Below are 11 crystals of space group Cmmm with their Young's modulus, maximum zone-centre phonon frequency without LO shift, formation energy and transverse speed of sound, as calculated using SevenNet with SevenNet-0.

| crystal | Young's modulus (GPa) | max. phonon at Γ, no LO shift (cm⁻¹) | formation energy (eV/atom) | transverse speed of sound (km/s) |
|---|---|---|---|---|
| LuNbO4 | 190.84 | 744 | -3.060 | 3.222 |
| Ba2Br2O | 32.74 | 339 | -2.408 | 1.622 |
| Nb2IrRuO8 | 161.71 | 630 | -1.753 | 2.855 |
| Mg3ZnSe4 | 74.41 | 292 | -1.010 | 2.485 |
| IrRuO4 | 163.00 | 634 | -0.918 | 2.542 |
| YAlIn2N4 | 208.34 | 575 | -0.539 | 3.420 |
| Co3IrSi8 | 43.47 | 380 | -0.461 | 1.573 |
| FePb3S4 | 58.28 | 268 | -0.329 | 1.764 |
| V5Ir | 132.89 | 232 | -0.277 | 2.276 |
| MnCo2Pt5 | 137.19 | 185 | -0.120 | 1.729 |
| Fe5Ni3 | 126.92 | 306 | -0.033 | 2.358 |

Where transverse speed of sound is higher, Young's modulus is usually higher too. Against the tendency, Mg3ZnSe4 shows a higher transverse speed of sound than MnCo2Pt5 (2.485 km/s vs. 1.729 km/s), while its Young's modulus is lower (74.41 GPa vs. 137.19 GPa). Young's modulus ranges from 32.74 GPa for Ba2Br2O up to 208.34 GPa for YAlIn2N4.